**A computational survey of Fermi velocity, band gap and minimum optical phonon frequency in crystals of space group Fm-3m**

The table lists the Fermi velocity, band gap and minimum optical phonon frequency of 10 crystals of space group Fm-3m, calculated at the r2SCAN level with GPAW 26.7.0.

\begin{tabular}{lrrr}
\hline
crystal & mean Fermi velocity (×10⁵ m/s) & band gap (eV) & min. optical phonon at Γ (cm⁻¹) \\
\hline
Na3Hg & 8.115 & 0.000 & 63 \\
Au3Pb & 10.646 & 0.000 & 67 \\
Na3Au & 8.271 & 0.000 & 69 \\
Au3Sn & 11.356 & 0.000 & 75 \\
YCd3 & 9.022 & 0.000 & 96 \\
ZrZn3 & 5.765 & 0.000 & 140 \\
Li3Hg & 8.314 & 0.000 & 164 \\
Li3Ag & 8.283 & 0.000 & 174 \\
Li3Pb & 8.542 & 0.000 & 194 \\
Li3Ge & 7.727 & 0.000 & 218 \\
\hline
\end{tabular}

No consistent trend connects the minimum optical phonon frequency with the Fermi velocity in the present data.